Below are 10 sheets that contain tellurium. For each, electron affinity, ionisation energy and minimum direct gap were computed with PBE+D4 in VASP. The geometries come from an earlier relaxation with PBE+D3(BJ).

```
crystal	form	electron affinity (eV)	ionisation energy (eV)	minimum direct gap (eV)
Bi2Sb2Te3Se3	single layer	4.524	5.24	1.0
Bi3SbTe6	single layer	4.316	5.24	1.2
Bi2Te2Se	single layer	4.444	5.35	1.2
CuTe2Cl	single layer	4.143	5.00	1.1
Sb2Te3	2 layers	4.267	4.65	0.4
Bi4Te3Se3	2 layers	4.701	5.24	0.6
BiSb3Te4Se2	single layer	4.289	4.99	1.0
GaTe	3 layers	4.181	4.69	1.1
Ga2TeSe	4 layers	4.062	4.71	0.7
BiSbTe3	single layer	4.227	5.11	1.1
```

The electron affinity ranges from 4.062 eV for Ga2TeSe to 4.701 eV for Bi4Te3Se3. Crystals with a larger electron affinity tend to have a higher ionisation energy.

Compare Sb2Te3 with CuTe2Cl. The electron affinity is 4.267 eV for Sb2Te3 and 4.143 eV for CuTe2Cl. The ionisation energy is 4.65 eV and 5.00 eV. So Sb2Te3 has the larger electron affinity and yet the lower ionisation energy. Of the crystals, 6 contain bismuth. Their mean electron affinity is 4.417 eV, against 4.163 eV for the others.